### Computed formation energy and effective hole mass for crystals of four elements

We ran PBE calculations in the unnamed code for 16 crystals of four elements. The table shows the resulting formation energy and effective hole mass.

| crystal | structure | formation energy (eV/atom) | hole mass (mₑ) |
|---|---|---|---|
| ZrGeSn2O8 | I-4 | -1.9627 | 3.156 |
| ScInCdO4 | R3m | -2.0484 | 2.377 |
| ZrHfGe2O8 | Pmmm | -2.3887 | 2.189 |
| RbLuTi2O6 | Amm2 | -2.8898 | 1.635 |
| Li2GaInO4 | P-6m2 | -1.6562 | 1.446 |
| Ba3HfTi2O9 | P4mm | -3.1586 | 1.282 |
| KLiAu2S2 | Amm2 | -0.6695 | 1.046 |
| ScBi3Se2O4 | Amm2 | -1.4022 | 0.650 |
| Zr4Te3SO4 | R3 | -2.0694 | 0.578 |
| Tl2Cd2I3Cl3 | P-4m2 | -0.8461 | 0.515 |
| VAu3Se3S | R3m | -0.2751 | 0.425 |
| Ti2SnPbO6 | P4/mmm | -2.2260 | 0.417 |
| HfGaN2F | P-6m2 | -1.1220 | 0.262 |
| AlGa2In3N6 | Cm | -0.2560 | 0.242 |
| Cd3HgSeS3 | P3m1 | -0.5182 | 0.154 |
| Al3Ga4InAs8 | P3m1 | -0.3715 | 0.095 |

In effective hole mass, Al3Ga4InAs8 sits at the bottom with 0.095 mₑ. ZrGeSn2O8 sits at the top with 3.156 mₑ. Crystals with a larger effective hole mass mostly have a lower formation energy. ZrGeSn2O8 and Ba3HfTi2O9 break the trend. With 3.156 mₑ, the effective hole mass of ZrGeSn2O8 is larger than the 1.282 mₑ of Ba3HfTi2O9. The formation energy of ZrGeSn2O8 is higher, though: -1.9627 eV/atom against -3.1586 eV/atom. VAu3Se3S and Ti2SnPbO6 have nearly the same effective hole mass (0.425 mₑ and 0.417 mₑ). Their formation energy differs clearly: -0.2751 eV/atom against -2.2260 eV/atom. The 3 crystals that contain zirconium have a mean effective hole mass of 1.974 mₑ. For the others, the mean is 0.811 mₑ.